Results for films that contain oxygen: ionisation energy, electron affinity, band gap and mean nearest-neighbour distance

The following 11 films that contain oxygen were calculated with PBEsol in the unnamed plane-wave code, and the table gives their ionisation energy, electron affinity, band gap and mean nearest-neighbour distance.

| crystal | crystal structure | film | ionisation energy (eV) | electron affinity (eV) | band gap (eV) | mean nearest-neighbour distance (Å) |
|---|---|---|---|---|---|---|
| Sr3SiO(001) | Pnma | 10.6 Å | 1.9 | 1.727 | 0.16 | 2.6113 |
| CuScO2(11-20) | – | 10 Å, Sc at the surface | 4.3 | 2.018 | 2.29 | 1.8631 |
| Ca4As2O(100) | I4/mmm | 9.0 Å | 3.0 | 2.294 | 0.75 | 2.5485 |
| HfTiO4(001) | P-42_1m | 12.3 Å | 5.4 | 2.735 | 2.66 | 1.8839 |
| MgSiO3(110) | Cmcm | 10.3 Å | 6.1 | 2.738 | 3.34 | 1.8054 |
| SrZnO2(010) | Pnma | 6.6 Å | 5.0 | 3.242 | 1.78 | 2.0400 |
| MgZnO2(11-20) | R3m | 8.1 Å | 5.5 | 3.667 | 1.82 | 1.9178 |
| Zn3CdO4(11-20) | P3m1 | 4.9 Å | 5.9 | 4.606 | 1.32 | 1.9200 |
| NbAlO4(100) | P2_1 | 14.6 Å | 7.5 | 4.947 | 2.57 | 1.8770 |
| ZnGeO3(100) | Pnma | 10.1 Å | 6.7 | 5.180 | 1.55 | 1.8777 |
| GeO2(001) | P4_12_12 | 14.4 Å | 8.1 | 5.965 | 2.11 | 1.7342 |

In general, the band gap is smaller where the mean nearest-neighbour distance is larger. The relation is a tendency, not a rule. The tendency does not hold for HfTiO4(001) compared with GeO2(001). With a larger mean nearest-neighbour distance (1.8839 Å, against 1.7342 Å for GeO2(001)), HfTiO4(001) has a larger band gap, 2.66 eV against 2.11 eV.

A further exception is MgZnO2(11-20). Its mean nearest-neighbour distance is larger than that of ZnGeO3(100) (1.9178 Å against 1.8777 Å), yet its band gap is larger (1.82 eV against 1.55 eV). The mean nearest-neighbour distance ranges from 1.7342 Å for GeO2(001) to 2.6113 Å for Sr3SiO(001).